Values of electron affinity, minimum direct gap and ionisation energy for films with (110) faces that contain oxygen

Calculated electron affinity, minimum direct gap and ionisation energy are given here for 8 films with (110) faces that contain oxygen. The method is HSE06@PBE, and the program is GPAW 26.7.0. Before these calculations, all structures were relaxed with r2SCAN.

```json
[
  {"crystal": "SiGeO4(110)", "crystal structure": "I4_1md", "film": "8.6 Å", "electron affinity (eV)": 4.86, "minimum direct gap (eV)": 4.96, "ionisation energy (eV)": 9.815},
  {"crystal": "Li2SiO3(110)", "crystal structure": "Cmc2_1", "film": "9.2 Å", "electron affinity (eV)": 2.00, "minimum direct gap (eV)": 6.38, "ionisation energy (eV)": 8.155},
  {"crystal": "Al4CO4(110)", "crystal structure": "Cmc2_1", "film": "9.6 Å", "electron affinity (eV)": 3.76, "minimum direct gap (eV)": 0.99, "ionisation energy (eV)": 4.758},
  {"crystal": "Ag4WO4(110)", "crystal structure": "I4/mmm", "film": "9.9 Å", "electron affinity (eV)": 3.97, "minimum direct gap (eV)": 1.13, "ionisation energy (eV)": 5.103},
  {"crystal": "ZnO(110)", "crystal structure": "P4_2/mnm", "film": "17.6 Å", "electron affinity (eV)": 4.74, "minimum direct gap (eV)": 2.63, "ionisation energy (eV)": 7.361},
  {"crystal": "HfSnO4(110)", "crystal structure": "I4_1md", "film": "4.8 Å", "electron affinity (eV)": 4.96, "minimum direct gap (eV)": 4.05, "ionisation energy (eV)": 9.004},
  {"crystal": "SiO2(110)", "crystal structure": "rutile", "film": "14.8 Å", "electron affinity (eV)": 3.26, "minimum direct gap (eV)": 6.00, "ionisation energy (eV)": 9.256},
  {"crystal": "LiInO2(110)", "crystal structure": "I4_1/amd", "film": "6.1 Å", "electron affinity (eV)": 3.56, "minimum direct gap (eV)": 3.12, "ionisation energy (eV)": 6.675}
]
```

Of the crystals in the table, Li2SiO3(110) has the largest minimum direct gap, at 6.38 eV. The smallest minimum direct gap belongs to Al4CO4(110), at 0.99 eV. The table shows a tendency. As the minimum direct gap grows, the ionisation energy mostly grows as well. One exception is Li2SiO3(110). Its minimum direct gap of 6.38 eV exceeds the 4.96 eV of SiGeO4(110). Its ionisation energy, 8.155 eV, is nevertheless lower than the 9.815 eV of SiGeO4(110).